Calculated phonon-limited resistivity at 300 K and elastic constant C13 of crystals that contain aluminium

This page gathers phonon-limited resistivity at 300 K and elastic constant C13 for 12 crystals that contain aluminium. None of these numbers are measured. They come from r2SCAN calculations run in the unnamed plane-wave code.

```
crystal,resistivity from phonons at 300 K (μΩ cm),C13 (GPa)
BaAlSi (P-6m2),76.3,21.57
TiAl2Ag (P4/mmm),26.9,89.53
TiAl2Rh (P4/mmm),23.0,119.09
TiAlCu2 (P4mm),21.3,131.43
TaAlNiCu (P4mm),18.9,151.71
TaAlCoNi (P4mm),17.8,157.35
TaAl2Rh (P4/mmm),16.7,140.17
AlNiRh (P3m1),9.6,111.33
AlRh (NiAs type),9.3,154.87
Al2CuRu (P4/mmm),8.7,121.62
AlNiCu (P3m1),7.8,93.43
AlAg (R-3m),6.9,63.58
```

Sorting by elastic constant C13 does not bring any clear order into phonon-limited resistivity at 300 K for this set. The phonon-limited resistivity at 300 K ranges from 6.9 μΩ cm for AlAg up to 76.3 μΩ cm for BaAlSi.